# The density and lattice parameter a of crystals of the CdI2 type that contain selenium

The table lists the density and lattice parameter a of 9 crystals of the CdI2 type that contain selenium, calculated with r2SCAN+D3(BJ) in GPAW 26.7.0. Note on the mass column: these values follow from the formulas and are not calculated results.

```
crystal	density (g/cm³)	mean atomic mass (u)	a (Å)
MgSe2	4.6	60.75	4.063
SnSe2	5.8	92.22	3.823
ZrSe2	5.4	83.06	3.781
PdSe2	7.4	88.12	3.747
HfSe2	7.4	112.14	3.747
PtSe2	9.4	117.67	3.732
TiSe2	5.3	68.60	3.535
SiSe2	4.8	62.01	3.479
VSe2	5.9	69.63	3.331
```

The density does not rise or fall with the lattice parameter a in any consistent manner here. Along the series TiSe2 3.535 Å, ZrSe2 3.781 Å, HfSe2 3.747 Å, where one element moves down its group, the lattice parameter a does not change in one direction throughout.